Listed below are 6 crystals that contain cobalt together with their net spin moments per atom, as calculated with N12 using VASP 6.6.1. All calculations start from structures relaxed beforehand with r2SCAN. The column with the mean atomic mass is derived from the formula and not from any calculation.

| crystal | structure | net moment per atom (μB) | mean atomic mass (u) |
|---|---|---|---|
| FeCoRuGe | F-43m | 1.12 | 72.12 |
| MnCoGe | P6_3/mmc | 1.06 | 62.17 |
| MnCrCo2Ge2 | P-3m1 | 0.90 | 61.68 |
| CrCoGe | P6_3/mmc | 0.81 | 61.19 |
| AlCo2Si | P2_1 | 0.20 | 43.23 |
| Al3Co8Si5 | P1 | 0.17 | 43.30 |

The net spin moment per atom ranges from 0.17 μB for Al3Co8Si5 to 1.12 μB for FeCoRuGe. In general, a larger net spin moment per atom goes with a higher mean atomic mass, although the trend is not strict. The comparison of AlCo2Si with Al3Co8Si5 departs from the trend: the net spin moment per atom is 0.20 μB for AlCo2Si and 0.17 μB for Al3Co8Si5, but the mean atomic mass is 43.23 u and 43.30 u, so AlCo2Si has the lower value.